The table lists 8 crystals that contain titanium. For each crystal it gives the density of states near the Fermi level and volume per atom. All values were calculated with PBEsol in SIESTA.

| crystal | structure | DOS within 0.2 eV of the Fermi level (states/eV per atom) | volume per atom (Å³) |
|---|---|---|---|
| TiTaW2 | Pmmm | 1.21 | 16.102 |
| Ti3Ta2Cu5 | P3m1 | 0.95 | 14.462 |
| Ti3Al2W | P4/mmm | 0.67 | 15.954 |
| Ti2InW | P4/mmm | 0.66 | 17.094 |
| ZrTiN | Pmn2_1 | 0.51 | 13.965 |
| HfTiNb2Si4 | Pm | 0.48 | 15.432 |
| TiMoSi2 | Pmm2 | 0.45 | 14.354 |
| TiWN | P3m1 | 0.41 | 11.982 |

The volume per atom mostly grows with the density of states near the Fermi level. A few crystals may break this pattern. Ti3Ta2Cu5 and Ti2InW go against this tendency. Ti3Ta2Cu5 has the higher density of states near the Fermi level, 0.95 states/eV per atom against 0.66 states/eV per atom. Yet its volume per atom is smaller, 14.462 Å³ against 17.094 Å³.